Results for selenium-doped crystals: substitution energy and gap between filled and empty levels

With HSE06 in VASP 6.6.1, the substitution energy and gap between filled and empty levels were calculated for 13 selenium-doped crystals, and the table collects the results.

```
crystal    crystal structure                      defect  substitution energy (eV)  gap between filled and empty levels (eV)
AlCuO2              P6_3/mmc  Se-doped, cell of 32 atoms                     11.02                                     1.071
SiO2                P4_12_12  Se-doped, cell of 24 atoms                      8.62                                     5.396
MgSiO3                  Pnma  Se-doped, cell of 40 atoms                      8.61                                     5.461
MgAl2O4                 Cmcm  Se-doped, cell of 70 atoms                      8.07                                     4.908
TiO2                I4_1/amd  Se-doped, cell of 30 atoms                      5.44                                     2.040
MgWO4                   P2/c  Se-doped, cell of 24 atoms                      5.21                                     2.970
MgMoO4                  C2/m  Se-doped, cell of 48 atoms                      5.08                                     4.203
ScVO4               I4_1/amd  Se-doped, cell of 36 atoms                      4.90                                     2.907
Ta2O5                   Cmmm  Se-doped, cell of 42 atoms                      4.89                                     2.444
YGaO3                 P6_3cm  Se-doped, cell of 30 atoms                      4.33                                     3.574
ZnS                      R3m  Se-doped, cell of 30 atoms                      4.05                                     2.308
Ba2LaTaO6                R-3  Se-doped, cell of 30 atoms                      3.35                                     3.712
GeO2                P4_12_12  Se-doped, cell of 24 atoms                      2.80                                     3.670
```

No crystal in the table exceeds the gap between filled and empty levels of Se-doped MgSiO3 (5.461 eV), and none falls below that of Se-doped AlCuO2 (1.071 eV). In this table, the substitution energy and the gap between filled and empty levels show no clear connection. A mean gap between filled and empty levels of 4.386 eV holds for the 4 crystals that contain magnesium, and one of 3.014 eV for the others. The defects carry no charge, and their energies assume exchange of atoms with the pure elements.